For 7 films that contain titanium, the work function and density of states near the Fermi level were calculated with SIESTA 5.4.2 at the vdW-DF2 level and are given in the table. Structural relaxation had been carried out beforehand with PBE.

| crystal | crystal structure | film | work function (eV) | DOS within 0.2 eV of the Fermi level (states/eV per atom) |
|---|---|---|---|---|
| Ti2PBr(11-20) | P-6m2 | 6.7 Å | 3.7 | 1.006 |
| TiCo(110) | CsCl type | 8.4 Å | 3.7 | 0.843 |
| TiAl2CoNi2(11-20) | P3m1 | 8.2 Å | 4.3 | 0.753 |
| TiNiSi2(100) | Pmn2_1 | 3.8 Å | 4.4 | 0.613 |
| Ti2CN(11-20) | R-3m | 4.5 Å | 3.8 | 0.448 |
| TiC(110) | rock salt | 15.3 Å | 4.0 | 0.335 |
| TiVO4(010) | Cmmm | 9.9 Å | 5.8 | 0.333 |

Ti2PBr(11-20) has the highest density of states near the Fermi level (1.006 states/eV per atom) and TiVO4(010) the lowest (0.333 states/eV per atom). A higher density of states near the Fermi level usually goes together with a smaller work function in this table.

TiAl2CoNi2(11-20) has a higher density of states near the Fermi level than Ti2CN(11-20) (0.753 states/eV per atom against 0.448 states/eV per atom), but its work function is larger (4.3 eV against 3.8 eV). Although TiC(110) and TiVO4(010) are close in density of states near the Fermi level, at 0.335 states/eV per atom and 0.333 states/eV per atom, their work function values of 4.0 eV and 5.8 eV are clearly different.